**Crystals with the zinc-blende structure with their calculated minimum direct gap, longitudinal speed of sound and elastic constant C44**

The minimum direct gap, longitudinal speed of sound and elastic constant C44 of 8 crystals with the zinc-blende structure are collected here. Each value is the result of a calculation with GFN1-xTB in tblite.

| crystal | minimum direct gap (eV) | longitudinal speed of sound (km/s) | C44 (GPa) |
|---|---|---|---|
| BN | 9.88 | 15.76 | 433.3 |
| BP | 3.18 | 10.88 | 158.4 |
| BAs | 3.50 | 7.78 | 154.1 |
| GeC | 3.02 | 7.32 | 132.7 |
| SiGe | 1.86 | 5.97 | 48.1 |
| CuI | 2.68 | 3.77 | 24.2 |
| CuCl | 1.76 | 4.41 | 18.2 |
| CuBr | 2.18 | 3.70 | 16.9 |

As a rule here, the elastic constant C44 is higher in crystals whose longitudinal speed of sound is higher. Compare CuCl with CuI. With 4.41 km/s against 3.77 km/s, CuCl has the higher longitudinal speed of sound. Its elastic constant C44, however, is lower, at 18.2 GPa against 24.2 GPa. The 3 crystals that contain boron have a mean longitudinal speed of sound of 11.47 km/s. For the others, the mean is 5.03 km/s.